Table of surface energy and mean nearest-neighbour distance for films with (0001) faces

The table lists surface energy and mean nearest-neighbour distance for 6 films with (0001) faces, calculated with PBE in Quantum ESPRESSO.

```
crystal,crystal structure,film,surface energy (J/m²),mean nearest-neighbour distance (Å)
AlN(0001),P6_3/mmc,8.4 Å,0.8,1.9154
Te(0001),P3_121,6.0 Å,0.2,3.0939
Sc2O3(0001),R-3c,7.2 Å,1.1,2.0357
CuAu2(0001),P-3m1,6.7 Å,0.6,2.6758
SiO2(0001),P3_221,5.5 Å,2.2,1.5808
Tc(0001),hcp,8.8 Å,2.2,2.5896
```

In general, where the surface energy is higher, the mean nearest-neighbour distance is smaller. The tendency does not hold for Tc(0001) compared with AlN(0001). Although the surface energy of Tc(0001) is higher (2.2 J/m² against 0.8 J/m²), its mean nearest-neighbour distance, 2.5896 Å, is larger than the 1.9154 Å of AlN(0001).